**Calculated elastic constant C44 and shear modulus for crystals of space group R3m that contain nitrogen**

Here are elastic constant C44 and shear modulus for 16 crystals of space group R3m that contain nitrogen. None of these are measured. They were calculated with PET-OMat-S in UPET.

```
crystal     C44 (GPa)  shear modulus (GPa)
InB4PN4          4.96                   43
Hf2Ti2CN3      165.46                  156
Sc2Ga2InN5      73.05                   80
B4AsPN2        150.79                  142
Zr3HfCN3       156.96                  142
Hf2Nb2N3        81.13                   96
Ge2SnN4        110.94                  122
Zr2Ti5C3N4     165.42                  156
GaB4PN4        184.52                  177
AlB4PN4        151.45                  166
Al2PN           55.06                   61
Y2Sc4GaN7       86.92                   96
ZrTiSiN         30.74                   42
HfNb4C2N3      162.25                  129
ZrTi2Cr2N5     159.44                  144
MgGeN2          55.80                   70
```

GaB4PN4 has the highest shear modulus, at 177 GPa. ZrTiSiN has the lowest, at 42 GPa. Sort the crystals by elastic constant C44. The shear modulus then mostly rises along the list. So a higher elastic constant C44 tends to go with a higher shear modulus. HfNb4C2N3 and AlB4PN4 are one exception. The elastic constant C44 of HfNb4C2N3 is higher (162.25 GPa against 151.45 GPa). But its shear modulus is lower (129 GPa against 166 GPa). For the 4 crystals that contain carbon, the mean shear modulus comes to 146 GPa. For all other crystals, it comes to 103 GPa.